Point defects in crystals that contain nickel: defect formation energy and outward shift of the neighbours

For 17 point defects in crystals that contain nickel, the table gives the defect formation energy and outward shift of the neighbours as calculated in VASP at the LDA level.

| crystal | crystal structure | defect | defect formation energy (eV) | mean outward shift of neighbours (Å) |
|---|---|---|---|---|
| La2NiSi3 | P-6m2 | Ni vacancy, cell of 23 atoms | 1.303 | 0.215 |
| NiPtF6 | R-3 | Pt vacancy, cell of 31 atoms | 4.905 | 0.135 |
| CoNiSi4 | R-3m | Ni-on-Si antisite (4-fold site), cell of 24 atoms | 0.961 | 0.064 |
| Co3NiSi8 | Cmmm | Ni-on-Co antisite (site 1 of 2), cell of 24 atoms | 0.287 | 0.025 |
| Zr2Ni | I4/mcm | Ni vacancy, cell of 23 atoms | 2.045 | -0.001 |
| Fe3Co2Ni | P4/mmm | Co-on-Ni antisite, cell of 24 atoms | -0.171 | -0.002 |
| FeNi3Pt4 | P-4m2 | Fe-on-Ni antisite (next to 4 Ni and 8 Pt), cell of 32 atoms | -0.150 | -0.004 |
| ZrHfNi2Sn2 | R3m | Ni-on-Sn antisite (site 1 of 2), cell of 24 atoms | 3.427 | -0.014 |
| CoNiCu | P3m1 | Co-on-Cu antisite, cell of 27 atoms | 0.177 | -0.015 |
| NiRu | R-3m | Ni-on-Ru antisite, cell of 32 atoms | -0.699 | -0.020 |
| Ti2NiRuSi2 | R-3m | Ru-on-Si antisite, cell of 24 atoms | 1.132 | -0.025 |
| Fe2Ni | I4/mmm | Ni vacancy, −0.5% biaxial strain in the (001) plane, cell of 26 atoms | 2.261 | -0.029 |
| FeNi3 | Cu3Au type | Ni vacancy, cell of 31 atoms | 1.848 | -0.030 |
| NiPtSi2 | P4mm | Ni-on-Pt antisite, cell of 32 atoms | 0.210 | -0.070 |
| TiNiSi2 | P4/mmm | Si-on-Ti antisite, cell of 32 atoms | 3.457 | -0.077 |
| CoNi3Si8 | Pmmm | Ni vacancy (site 2 of 2), cell of 23 atoms | 2.678 | -0.117 |
| TiNi5 | F-43m | Ni vacancy (6-fold site), cell of 23 atoms | 1.476 | -0.137 |

Sorting the rows by defect formation energy leaves the outward shift of the neighbours without any recognisable pattern.